**Crystals of space group I4_1/amd that contain oxygen: minimum optical phonon frequency and effective hole mass**

For this exercise, 11 crystals of space group I4_1/amd that contain oxygen were calculated with r2SCAN in the unnamed plane-wave code, and the table gives their minimum optical phonon frequency and effective hole mass.

| crystal | min. optical phonon at Γ (cm⁻¹) | hole mass (mₑ) |
|---|---|---|
| SnO2 | 153 | 3.29 |
| BSbO4 | 153 | 1.76 |
| HfSiO4 | 145 | 2.38 |
| TiO2 | 138 | 1.46 |
| PaYO4 | 138 | 1.12 |
| LuVO4 | 97 | 6.67 |
| ZnAu2O4 | 55 | 1.76 |
| WPbO4 | 46 | 0.73 |
| BaAg2O2 | 34 | 0.67 |
| SrAg2O2 | 33 | 0.58 |
| CaAg2O2 | -134 | 0.54 |

On the whole, a higher minimum optical phonon frequency goes with a larger effective hole mass in this table. A case that runs against it is BSbO4, whose minimum optical phonon frequency of 153 cm⁻¹ exceeds the 97 cm⁻¹ of LuVO4, while its effective hole mass of 1.76 mₑ is smaller than the value for LuVO4, 6.67 mₑ.

Looking down the effective hole mass column, the largest value belongs to LuVO4 (6.67 mₑ) and the smallest to CaAg2O2 (0.54 mₑ). Going down the group, the effective hole mass rises at each step: CaAg2O2 0.54 mₑ, SrAg2O2 0.58 mₑ, BaAg2O2 0.67 mₑ. A mean effective hole mass of 0.60 mₑ is found for the 3 crystals that contain silver, and one of 2.40 mₑ for the rest. The table reports imaginary phonon frequencies as negative numbers. When such a negative frequency appears, we conclude that the structure, as set up here, is not stable.